**Crystals of three elements and their mean nearest-neighbour distance, density and minimum direct gap**

This table covers mean nearest-neighbour distance, density and minimum direct gap for 16 crystals of three elements. The numbers come from calculations. They were run in VASP with revTPSS. The mean atomic mass is not a calculated result. It follows from the formula.

```
crystal,mean nearest-neighbour distance (Å),density (g/cm³),mean atomic mass (u),minimum direct gap (eV)
Mg2SiO4 (spinel),1.789,3.51,20.1,4.989
Al5InN6 (Cm),1.911,4.09,27.8,2.473
SiGe3O8 (P2/m),1.853,5.60,31.2,2.027
AgHF2 (R-3m),1.483,4.30,36.7,1.667
GeSnO4 (I4_1/a),1.864,6.73,42.6,1.209
GaInO3 (R32),2.040,6.78,46.5,1.728
Al5As4P (R3m),2.433,3.44,46.6,2.294
AlAgS2 (I-42d),2.338,3.89,49.7,2.077
Si2PbC3 (P3m1),1.926,6.49,49.9,0.977
Mg4TeSe3 (R3m),2.606,3.39,57.7,1.809
GaInP2 (P3m1),2.414,4.45,61.6,0.713
ZrHf3O8 (P-42m),2.066,9.43,62.9,4.558
Ga2TeS2 (I4_1md),2.354,4.28,66.2,2.330
ScAuO2 (P6_3/mmc),2.069,8.16,68.5,2.054
AlAgSe2 (I-42d),2.465,4.95,73.2,1.408
AlIn2As3 (I-4m2),2.558,5.02,80.2,0.480
```

Mg4TeSe3 has the largest mean nearest-neighbour distance in the table, at 2.606 Å. AgHF2 has the smallest, at 1.483 Å. The mean atomic mass tends to follow the mean nearest-neighbour distance. Crystals whose mean nearest-neighbour distance is larger mostly have a mean atomic mass that is higher. Al5As4P and ZrHf3O8 break this trend. Al5As4P has the larger mean nearest-neighbour distance of the two, 2.433 Å against 2.066 Å. Yet its mean atomic mass is lower: 46.6 u against 62.9 u. Mg4TeSe3 and ScAuO2 likewise go against the tendency. The mean nearest-neighbour distance of Mg4TeSe3 is 2.606 Å, and that of ScAuO2 is 2.069 Å. The larger mean nearest-neighbour distance belongs to Mg4TeSe3. Even so, Mg4TeSe3 has the lower mean atomic mass. Its value is 57.7 u, compared with 68.5 u for ScAuO2. The mean nearest-neighbour distance of Al5As4P is 2.433 Å. The mean nearest-neighbour distance of AlAgSe2 is 2.465 Å, nearly the same. The mean atomic mass is 46.6 u for Al5As4P and 73.2 u for AlAgSe2.